**Values of longitudinal speed of sound and transverse speed of sound for crystals that contain oxygen**

The 12 crystals that contain oxygen below are listed with their longitudinal speed of sound and transverse speed of sound, computed by rigid-ion Morse in LAMMPS.

```
crystal     structure  longitudinal speed of sound (km/s)  transverse speed of sound (km/s)
TiSiO4           Pmma                                8.88                               4.1
MgZnSn2O6      Pmc2_1                                6.54                               3.8
BaSrTiSnO6   P4_2/mmc                                6.71                               3.8
Zn2CoO3          Imm2                                5.80                               2.5
SrCaGe2O6        Pmma                                8.01                               4.5
CaZrO3           Imma                                8.33                               4.6
MnCoSn2O6          R3                                6.76                               3.8
CaZn3O4         Pm-3m                                6.78                               3.9
Mg3ZnO4          Cmmm                                8.35                               4.8
CaLi2SiO4      P3_121                                7.26                               3.6
ZrSiGeSnO8       Pmmm                                8.57                               4.5
MgO            P6_3mc                                7.67                               3.3
```

Crystals with a higher transverse speed of sound tend to have a higher longitudinal speed of sound. Counter to this, MgZnSn2O6 combines a higher transverse speed of sound than MgO (3.8 km/s against 3.3 km/s) with a lower longitudinal speed of sound (6.54 km/s against 7.67 km/s).